Table of effective electron mass and band gap for crystals that contain oxygen

optB88-vdW calculations in VASP give the effective electron mass and band gap shown below for 19 crystals that contain oxygen. Prior to these runs, each structure was relaxed with PBE.

```
crystal                   electron mass (mₑ)  band gap (eV)
GaCuSiO4 (Cc)                           1.40            0.7
TaNbAg2O6 (R3)                          0.89            2.1
NbSbO5 (Cc)                             0.79            2.1
Sr3Ti2SnO9 (P4/mmm)                     0.66            1.8
Ba2ZrTiO6 (P4/mmm)                      0.66            2.2
TiSnPb2O6 (Pmm2)                        0.63            1.9
SiO2 (Pna2_1)                           0.55            5.5
SrCaZr2O6 (P4/mmm)                      0.52            3.4
SiGeSnO6 (P2)                           0.48            2.7
Y2GeSnO7 (Cm)                           0.46            3.3
HfSnPb2O6 (Pmm2)                        0.45            2.2
NaTaO3 (P4/mbm)                         0.43            2.3
RbZr2BiO6 (P4/mmm)                      0.43            2.0
ZnSiO3 (Pmn2_1)                         0.42            2.6
KTaO3 (cubic perovskite)                0.41            2.1
Sr2HfSnO6 (Fm-3m)                       0.35            3.8
GePb2O6 (C222)                          0.33            0.7
Ti2Ge3SnO9 (P4/mmm)                     0.31            1.4
Ba4ZrHfSn2O12 (I4/mmm)                  0.30            2.0
```

With 1.40 mₑ, GaCuSiO4 tops the table in effective electron mass. At the bottom is Ba4ZrHfSn2O12, with 0.30 mₑ. Sorting by the effective electron mass gives no clear trend in the band gap.